We calculate the density of states near the Fermi level and Fermi velocity of 17 crystals of two elements with WC in FLEUR and collect the values in the table below. Before these calculations, PBE relaxes the crystal structures.

| crystal | structure | DOS within 0.2 eV of the Fermi level (states/eV per atom) | mean Fermi velocity (×10⁵ m/s) |
|---|---|---|---|
| LiAu | CsCl type | 0.237 | 10.95 |
| PdSb | rock salt | 0.541 | 10.47 |
| Mg2Pt | antifluorite | 0.293 | 9.67 |
| LiMg | CsCl type | 0.415 | 9.22 |
| AgBi2 | P6/mmm | 0.455 | 9.06 |
| HfP | rock salt | 0.414 | 8.85 |
| Al2Ni | Immm | 0.264 | 7.75 |
| TiAl | P4/mmm | 0.921 | 3.63 |
| NiRu | P4/mmm | 1.431 | 3.58 |
| CoH | rock salt | 0.638 | 3.47 |
| Co2Cu | I4/mmm | 0.958 | 3.37 |
| TiCu | R-3m | 1.230 | 3.26 |
| IrRu | CsCl type | 1.927 | 3.13 |
| MnZn | CsCl type | 0.543 | 3.03 |
| FeNi | CsCl type | 1.619 | 2.65 |
| Fe2Ni | P-3m1 | 1.257 | 2.63 |
| ErBi | rock salt | 8.443 | 0.44 |

ErBi shows the lowest Fermi velocity, 0.44 ×10⁵ m/s, and LiAu the highest, 10.95 ×10⁵ m/s. Crystals with a higher Fermi velocity mostly have a lower density of states near the Fermi level. PdSb and Al2Ni go against this tendency: PdSb has the higher Fermi velocity (10.47 ×10⁵ m/s against 7.75 ×10⁵ m/s), yet its density of states near the Fermi level is higher (0.541 states/eV per atom against 0.264 states/eV per atom).